The table below lists the density of states near the Fermi level and shear modulus of 12 crystals that contain selenium, all calculated with PBEsol in GPAW.

| crystal | DOS within 0.2 eV of the Fermi level (states/eV per atom) | shear modulus (GPa) |
|---|---|---|
| TaSe4 (P4/mcc) | 0.253 | 37.21 |
| Zn3TeSe2 (P-3m1) | 0.253 | 34.32 |
| WSe3 (ReO3 type) | 0.686 | 31.60 |
| Hg4TeSe3 (Cmmm) | 0.517 | 21.42 |
| YSe (rock salt) | 0.492 | 35.01 |
| ZrSe (NiAs type) | 0.359 | 82.02 |
| ScSe (rock salt) | 0.586 | 44.11 |
| CuSe (rock salt) | 0.491 | 36.32 |
| MgHgTeSe (R3m) | 0.315 | 13.58 |
| PdSe (rock salt) | 0.573 | 24.69 |
| KTaSe3 (cubic perovskite) | 0.420 | 34.56 |
| PtSe (rock salt) | 0.506 | 32.33 |

We find no clear pattern linking the density of states near the Fermi level to the shear modulus in this set. The highest shear modulus in the table belongs to ZrSe, at 82.02 GPa, and the lowest to MgHgTeSe, at 13.58 GPa.